Calculated electron affinity, ionisation energy and band gap for 9 films with (110) faces. Method: PBEsol. Code: VASP 6.6.1.

```
crystal         crystal structure                     film  electron affinity (eV)  ionisation energy (eV)  band gap (eV)
LiMgSb(110)          half-Heusler                    6.7 Å                   2.884                   3.089          0.204
In5Sb3As2(110)                  –  12 Å, As at the surface                   4.204                   4.643          0.439
CdO(110)              zinc blende                    7.2 Å                   5.189                   5.816          0.627
Ge(110)                   diamond          6.0 Å, H-capped                   3.452                   4.563          1.111
AlSb(110)             zinc blende                    4.4 Å                   3.810                   5.161          1.351
GaN(110)                        –  10 Å, Ga at the surface                   4.247                   5.842          1.594
Si(110)                      Ia-3          4.7 Å, H-capped                   3.037                   4.995          1.958
TiO2(110)                I4_1/amd                    9.3 Å                   4.499                   6.747          2.248
C(110)                    diamond          5.0 Å, H-capped                   1.133                   3.491          2.358
```

Where the electron affinity is larger, the ionisation energy is mostly higher as well. One case that does not fit: LiMgSb(110) against C(110). The electron affinity of LiMgSb(110) is larger (2.884 eV against 1.133 eV). Its ionisation energy is lower (3.089 eV against 3.491 eV). The ionisation energy of TiO2(110) is the highest here, 6.747 eV. That of LiMgSb(110) is the lowest, 3.089 eV.